Here 12 crystals that contain vanadium are compared by their volume per atom, Young's modulus and longitudinal speed of sound, each value calculated with MACE-MPA-0 as implemented in MACE.

```
crystal,volume per atom (Å³),Young's modulus (GPa),longitudinal speed of sound (km/s)
VNiPt (P4/mmm),15.181,61.3,4.0
Li4TaV2BiO12 (R3),10.594,124.8,5.4
VW2SiGe5 (Cm),14.871,304.0,5.7
V7Ir (I4/mmm),13.483,183.2,6.0
Ta3Nb2VN3 (Cm),13.204,272.1,6.0
HfTa2NbV2C4 (Pc),12.298,291.3,6.2
TaVCN (Cm),10.193,290.3,6.5
V2ZnAl5 (Cmmm),14.239,176.1,6.9
TaVC2 (P4/mmm),10.196,481.5,7.5
NbVCN (P3m1),10.116,298.7,8.0
Nb4VC2N3 (P-6m2),10.818,370.6,8.5
VSi2 (P6_422),12.624,365.7,9.5
```

Of all entries, VSi2 shows the highest longitudinal speed of sound (9.5 km/s), while VNiPt shows the lowest (4.0 km/s). If the rows are compared pairwise, the one with the higher longitudinal speed of sound usually also has the higher Young's modulus. Compare V2ZnAl5 with VW2SiGe5. With 6.9 km/s against 5.7 km/s, V2ZnAl5 has the higher longitudinal speed of sound, and still its Young's modulus is lower: 176.1 GPa against 304.0 GPa.